### Lattice parameter a, maximum atomic spin moment and formation energy of crystals with the spinel structure that contain oxygen

This entry covers 13 crystals with the spinel structure that contain oxygen. Their lattice parameter a, maximum atomic spin moment and formation energy were calculated with PBE+U, using VASP 6.6.1.

```
crystal  a (Å)  max. spin moment of an atom (μB)  formation energy (eV/atom)
Cr2CdO4   8.77                              2.99                      -2.142
CoRh2O4   8.60                              2.64                      -1.211
Cr2AgO4   8.73                              2.91                      -1.775
MnPt2O4   9.02                              4.55                      -0.901
Ti2CoO4   8.53                              2.54                      -2.750
Cr2CuO4   8.45                              2.93                      -1.933
Ti2MnO4   8.65                              4.50                      -2.926
Al2CoO4   8.18                              2.70                      -2.873
MnFe2O4   8.63                              4.48                      -1.843
MnTl2O4   9.45                              4.57                      -1.318
EuY2O4    9.81                              6.71                      -3.752
CaGd2O4   9.81                              6.84                      -3.656
Cr2AuO4   8.76                              2.96                      -1.634
```

In this table, the lattice parameter a tends to be larger where the maximum atomic spin moment is larger. Cr2CuO4 and CoRh2O4 do not fit the tendency. The maximum atomic spin moment is 2.93 μB for Cr2CuO4 and 2.64 μB for CoRh2O4. The lattice parameter a is 8.45 Å for Cr2CuO4 and 8.60 Å for CoRh2O4, so the lattice parameter a of Cr2CuO4 is smaller.